Crystals that contain molybdenum: longitudinal speed of sound, Poisson's ratio, basal-plane thermal expansion coefficient at 300 K and Fermi velocity

For this part of the report, 6 crystals that contain molybdenum were calculated with PBEsol in Quantum ESPRESSO, and their longitudinal speed of sound, Poisson's ratio, basal-plane thermal expansion coefficient at 300 K and Fermi velocity are given in the table.

| crystal | structure | longitudinal speed of sound (km/s) | Poisson's ratio | basal-plane thermal expansion coefficient at 300 K (×10⁻⁶/K) | mean Fermi velocity (×10⁵ m/s) |
|---|---|---|---|---|---|
| TaMo3 | P4/mmm | 5.842 | 0.31 | 4.59 | 6.8 |
| TaW2Mo | P4/mmm | 5.224 | 0.31 | 4.60 | 7.9 |
| MoP | WC type | 7.629 | 0.25 | 5.27 | 6.3 |
| TaNbMo2 | P4/mmm | 5.545 | 0.33 | 5.58 | 7.4 |
| MoP | NiAs type | 7.734 | 0.23 | 6.45 | 6.0 |
| VMoC2 | P-3m1 | 9.072 | 0.25 | 7.95 | 3.2 |

VMoC2 came out with the largest basal-plane thermal expansion coefficient at 300 K, 7.95 ×10⁻⁶/K, and TaMo3 with the smallest basal-plane thermal expansion coefficient at 300 K, 4.59 ×10⁻⁶/K. I found that a higher Fermi velocity usually went together with a smaller basal-plane thermal expansion coefficient at 300 K. TaW2Mo and TaMo3 went against this. With 7.9 ×10⁵ m/s, TaW2Mo had a higher Fermi velocity than TaMo3, which had 6.8 ×10⁵ m/s. Even so, the basal-plane thermal expansion coefficient at 300 K of TaW2Mo, 4.60 ×10⁻⁶/K, was larger than that of TaMo3, 4.59 ×10⁻⁶/K. Averaged over the 3 crystals that contain tantalum, the basal-plane thermal expansion coefficient at 300 K was 4.92 ×10⁻⁶/K. For the other crystals it was 6.56 ×10⁻⁶/K.